The table below lists the densities of states near the Fermi level of 10 crystals that contain oxygen, calculated with LAK in VASP 6.6.1. All calculations were performed on structures that had been relaxed beforehand with r2SCAN. The mean atomic mass requires no calculation of the crystal, as it is fixed by the chemical formula.

```
crystal    structure  DOS within 0.2 eV of the Fermi level (states/eV per atom)  mean atomic mass (u)
VMoO5           I4mm                                                       0.30                 32.41
RuO2        I4_1/amd                                                       0.55                 44.36
IrMoO5          Amm2                                                       0.25                 52.60
KLiBi2O6         R3m                                                       1.05                 56.00
Sr2TaSnO6     P4/mmm                                                       0.22                 57.09
Sr2NbPbO6       I4/m                                                       0.19                 57.13
ScSn2BiO6       Amm2                                                       0.41                 58.73
Ba2TaAsO6     P4/mmm                                                       0.05                 62.65
ZnSbAsO       P4/nmm                                                       0.08                 69.52
CoPtO2          R-3m                                                       0.11                 71.50
```

At the two ends of the range in density of states near the Fermi level are Ba2TaAsO6, with 0.05 states/eV per atom, and KLiBi2O6, with 1.05 states/eV per atom. A higher density of states near the Fermi level mostly goes together with a lower mean atomic mass in this table.

One departure from the trend concerns KLiBi2O6 and VMoO5. With a density of states near the Fermi level of 1.05 states/eV per atom, KLiBi2O6 lies above VMoO5 at 0.30 states/eV per atom, but its mean atomic mass, 56.00 u, is higher than that of VMoO5, 32.41 u. The comparison of ScSn2BiO6 with IrMoO5 gives a further counterexample. Here ScSn2BiO6 has the higher density of states near the Fermi level (0.41 states/eV per atom versus 0.25 states/eV per atom), and its mean atomic mass, at 58.73 u, is nevertheless higher than the value of 52.60 u for IrMoO5.